**Point defects in crystals that contain aluminium and their calculated distance to the site's neighbours, change in volume per atom and maximum gap near the Fermi level**

Calculations with r2SCAN in VASP 6.6.1 yielded the distance to the site's neighbours, change in volume per atom and maximum gap near the Fermi level of 17 point defects in crystals that contain aluminium, which are listed below.

```
crystal       crystal structure                      defect  mean distance to neighbours (Å)  change in volume (%)  max. gap near the Fermi level (eV)
AlGa5Sb2As4                  Cm  Ge-doped, cell of 24 atoms                            2.558                   1.3                               0.241
Al2Ga4As3P3                  Pm  Sn-doped, cell of 24 atoms                            2.575                   3.2                               0.449
InAlSb2                    P3m1                      25% Zn                            2.641                  −3.3                               0.783
Al4Ga2Sb3As3                 Cm                    11.1% Se                            2.575                  −0.8                               0.870
GaAlSb2                      Cm                    6.25% Si                            2.442                  −1.7                               0.916
AlAs                   wurtzite                    5.56% Ge                            2.529                   0.5                               1.050
Al4In3As7                   R3m   P-doped, cell of 42 atoms                            2.432                  −0.5                               1.199
Al2GaAs3                   P3m1  Hg-doped, cell of 24 atoms                            2.608                   1.6                               1.209
Al2Ga3InP6                 Pmm2                     16.7% S                            2.384                   0.3                               1.493
Al7GaAs8                  P-4m2  Si-doped, cell of 32 atoms                            2.406                  −0.4                               1.667
ScAl2BiO6                    R3  Ge-doped, cell of 40 atoms                            2.148                  −1.2                               1.710
AlTlF4                   P4/mmm                     12.5% O                            1.889                  −1.6                               3.007
Zn3Al2S6                     R3                     4.17% P                            2.335                   0.2                               3.099
GaAlN2                     P3m1  Si-doped, cell of 36 atoms                            1.773                   0.0                               3.398
LuAl3O6                      R3  Hg-doped, cell of 40 atoms                            2.306                   0.5                               4.085
Al5GaN6                    P31m                     5.56% O                            1.958                   1.2                               4.107
K2NaAlF6                  Fm-3m  Ca-doped, cell of 40 atoms                            2.251                   5.0                               7.755
```

Among the crystals considered, Ca-doped K2NaAlF6 has the largest maximum gap near the Fermi level (7.755 eV) and Ge-doped AlGa5Sb2As4 the smallest (0.241 eV). The data indicate an inverse tendency: where the maximum gap near the Fermi level is larger, the distance to the site's neighbours is mostly smaller.

An exception is Hg-doped Al2GaAs3: its maximum gap near the Fermi level (1.209 eV) is larger than that of Ge-doped AlGa5Sb2As4 (0.241 eV), yet its distance to the site's neighbours (2.608 Å) is larger than that of Ge-doped AlGa5Sb2As4 (2.558 Å). Another departure concerns Hg-doped LuAl3O6, whose maximum gap near the Fermi level of 4.085 eV exceeds the 3.007 eV of AlTlF4 with 12.5% O, while its distance to the site's neighbours of 2.306 Å is larger than the 1.889 Å obtained for AlTlF4 with 12.5% O. The 7 crystals that contain arsenic have a mean maximum gap near the Fermi level of 0.955 eV, compared with 3.035 eV for the remainder.